# Densities of states near the Fermi level across crystals that contain nickel

Calculated densities of states near the Fermi level for 13 crystals that contain nickel follow. Method: PBE+rVV10L, program: VASP. Geometry came from a prior PBE relaxation. Unlike the other columns, mean atomic mass is fixed by the formula.

```
crystal        structure  DOS within 0.2 eV of the Fermi level (states/eV per atom)  mean atomic mass (u)
CeNiSi2             Cmcm                                                       1.15                  63.7
Mn6NiIrN2          Fm-3m                                                       1.09                  60.9
ZrNi2        cubic Laves                                                       1.03                  69.5
ScNi2        cubic Laves                                                       0.77                  54.1
NiBi           NiAs type                                                       0.66                 133.8
MnNiP              P-62m                                                       0.64                  48.2
FeNiO3               R-3                                                       0.63                  32.5
Ni2B              I4/mcm                                                       0.63                  42.7
YNi2B2C           I4/mmm                                                       0.49                  40.0
Al7Ni               Cmmm                                                       0.39                  30.9
NiGe                Pnma                                                       0.32                  65.7
Ni2SiGe           P2_1/m                                                       0.32                  54.5
Ni3Pd3Si2Ge          P-6                                                       0.27                  69.3
```

CeNiSi2 has the highest density of states near the Fermi level, 1.15 states/eV per atom. Ni3Pd3Si2Ge has the lowest, 0.27 states/eV per atom. In this set, density of states near the Fermi level does not follow mean atomic mass in any clear way.

For the 3 crystals that contain germanium, the mean density of states near the Fermi level comes to 0.30 states/eV per atom. The other crystals give 0.75 states/eV per atom. ScNi2 (54.1 u) and Ni2SiGe (54.5 u) are close in mean atomic mass, yet their density of states near the Fermi level is 0.77 states/eV per atom and 0.32 states/eV per atom.